Calculated volume per atom, density of states near the Fermi level, density and formation energy of crystals that contain tin

For 6 crystals that contain tin, volume per atom, density of states near the Fermi level, density and formation energy were computed with VASP at the OFR2 level and are collected below.

\begin{tabular}{lrrrrr}
\hline
crystal & structure & volume per atom (Å³) & DOS within 0.2 eV of the Fermi level (states/eV per atom) & density (g/cm³) & formation energy (eV/atom) \\
\hline
MgSn2Bi2 & R-3m & 29.13 & 0.32 & 7.8 & -0.01 \\
MgSn2Sb2 & R-3m & 27.58 & 0.26 & 6.1 & -0.11 \\
InAuSn & half-Heusler & 23.90 & 0.33 & 10.0 & -0.19 \\
MgSn2As2 & R-3m & 23.44 & 0.25 & 5.8 & -0.25 \\
AuSn & NiAs type & 22.57 & 0.32 & 11.6 & -0.16 \\
MgSn2P2 & R-3m & 21.78 & 0.26 & 4.9 & -0.24 \\
\hline
\end{tabular}

Among all entries, AuSn has the highest density at 11.6 g/cm³, while MgSn2P2 has the lowest at 4.9 g/cm³. In general, density of states near the Fermi level and density rise together in this set. For InAuSn and AuSn, the trend is reversed: 0.33 states/eV per atom against 0.32 states/eV per atom in density of states near the Fermi level, but 10.0 g/cm³ against 11.6 g/cm³ in density, so the density of InAuSn is lower. Density increases monotonically along MgSn2P2 4.9 g/cm³, MgSn2As2 5.8 g/cm³, MgSn2Sb2 6.1 g/cm³, MgSn2Bi2 7.8 g/cm³, where a single element moves down its group.